For 11 crystals of the WC type, density of states near the Fermi level and Fermi velocity were calculated with PBE in VASP and are tabulated below. Relaxation of the structures was done earlier with PBEsol.

| crystal | DOS within 0.2 eV of the Fermi level (states/eV per atom) | mean Fermi velocity (×10⁵ m/s) |
|---|---|---|
| CdPb | 0.5 | 12.16 |
| WN | 0.5 | 7.22 |
| CdAu | 0.3 | 11.40 |
| LiRh | 0.8 | 4.37 |
| MoP | 0.4 | 6.25 |
| TiCu | 1.1 | 2.90 |
| VAl | 0.7 | 3.56 |
| MnCo | 1.3 | 3.16 |
| SiC | 0.3 | 10.80 |
| MoC | 0.2 | 5.73 |
| SnC | 0.5 | 7.96 |

Where the density of states near the Fermi level is higher, the Fermi velocity is usually lower. Compared with MoC, CdPb has a higher density of states near the Fermi level (0.5 states/eV per atom, 0.2 states/eV per atom) and still a higher Fermi velocity (12.16 ×10⁵ m/s, 5.73 ×10⁵ m/s).